### Crystals of space group R3m and their Fermi velocity and density of states near the Fermi level

This table covers Fermi velocity and density of states near the Fermi level for 6 crystals of space group R3m. The numbers come from calculations. They were run in VASP 6.6.1 with LAK. The structures came from an earlier relaxation. That relaxation used LDA. The mean atomic mass is known from the formula alone. The calculations do not produce it.

| crystal | mean atomic mass (u) | mean Fermi velocity (×10⁵ m/s) | DOS within 0.2 eV of the Fermi level (states/eV per atom) |
|---|---|---|---|
| ZrHfCN | 74 | 9.2 | 0.216 |
| HfTaCN | 96 | 8.4 | 0.269 |
| HfNbCN | 74 | 7.1 | 0.308 |
| PdSnSb2 | 117 | 7.6 | 0.367 |
| HfVCN | 64 | 4.3 | 0.406 |
| NiSnSb2 | 105 | 6.0 | 0.590 |

ZrHfCN has the highest Fermi velocity in the table, at 9.2 ×10⁵ m/s. HfVCN has the lowest, at 4.3 ×10⁵ m/s. The Fermi velocity and the density of states near the Fermi level tend to move in opposite directions. A higher Fermi velocity usually comes with a lower density of states near the Fermi level. An exception is PdSnSb2 compared with HfNbCN. Its Fermi velocity is higher: 7.6 ×10⁵ m/s versus 7.1 ×10⁵ m/s. Its density of states near the Fermi level is higher: 0.367 states/eV per atom versus 0.308 states/eV per atom. One element moves down its group in HfVCN 4.3 ×10⁵ m/s, HfNbCN 7.1 ×10⁵ m/s, HfTaCN 8.4 ×10⁵ m/s. Each step raises the Fermi velocity.